## Ionisation energy and electron affinity across a set of films that contain sulfur

For 9 films that contain sulfur we list here the ionisation energy and electron affinity, which were obtained from calculations with r2SCAN, carried out in VASP. Before these calculations were made, the structures had been relaxed with a different method, PBE.

| crystal | crystal structure | film | ionisation energy (eV) | electron affinity (eV) |
|---|---|---|---|---|
| SnPb2SeS2(010) | Cm | 4.3 Å | 4.84 | 3.2 |
| GeSnTeS(010) | Cm | 8.4 Å | 4.92 | 3.9 |
| PbS(110) | rock salt | 4.2 Å | 5.04 | 3.0 |
| Ge2TeS(010) | Cm | 6.0 Å | 5.16 | 4.2 |
| Al2SeS(100) | Pmn2_1 | 5.6 Å | 5.17 | 4.3 |
| CrAuS2(11-20) | R-3m | 7.1 Å | 5.65 | 5.0 |
| InAgS2(110) | I-42d | 8.4 Å | 6.06 | 4.6 |
| ZnS(110) | zinc blende | 5.8 Å | 6.30 | 3.4 |
| TiSnS4(110) | Imma | 10.2 Å | 6.52 | 5.4 |

The ionisation energies range from 4.84 eV for SnPb2SeS2(010) up to 6.52 eV for TiSnS4(110). The ionisation energy broadly follows the electron affinity, so that crystals whose electron affinity is larger tend to have an ionisation energy that is higher too. A departure from this tendency is seen for Al2SeS(100) and ZnS(110). Of the two, Al2SeS(100) has the larger electron affinity, 4.3 eV compared with 3.4 eV, whereas its ionisation energy, 5.17 eV, is lower than the 6.30 eV of ZnS(110).